# A table of maximum gap near the Fermi level and maximum atomic spin moment for point defects in crystals that contain oxygen

The table below lists the maximum gap near the Fermi level and maximum atomic spin moment of 7 point defects in crystals that contain oxygen, all calculated with N12 in VASP 6.6.1. The structures used here had been relaxed beforehand with a different method, r2SCAN.

| crystal | crystal structure | defect | max. gap near the Fermi level (eV) | max. spin moment of an atom (μB) |
|---|---|---|---|---|
| BaTiO3 | R3m | Rb-doped, cell of 45 atoms | 2.3 | 0.04 |
| YTaO4 | P2/c | Ca-doped, cell of 24 atoms | 4.1 | 0.07 |
| YGaO3 | Pnma | Cd-doped, cell of 40 atoms | 3.6 | 0.18 |
| SrCaTi2O6 | I-42m | Ti vacancy, cell of 39 atoms | 1.7 | 0.41 |
| ZnO | wurtzite | Pd-doped, cell of 36 atoms | 0.4 | 1.12 |
| GeO2 | P3_121 | Ni-doped, cell of 27 atoms | 1.5 | 1.87 |
| BiFeO3 | R3c | Ga-doped, cell of 40 atoms | 0.7 | 3.61 |

There is a general tendency for the maximum atomic spin moment to be smaller in crystals whose maximum gap near the Fermi level is larger. Exceptions exist. For Ca-doped YTaO4, the maximum gap near the Fermi level is 4.1 eV and the maximum atomic spin moment 0.07 μB, for Rb-doped BaTiO3 they are 2.3 eV and 0.04 μB, so the maximum gap near the Fermi level of Ca-doped YTaO4 is larger while its maximum atomic spin moment is larger. Of all entries, Ca-doped YTaO4 has the largest maximum gap near the Fermi level at 4.1 eV, and Pd-doped ZnO has the smallest maximum gap near the Fermi level at 0.4 eV.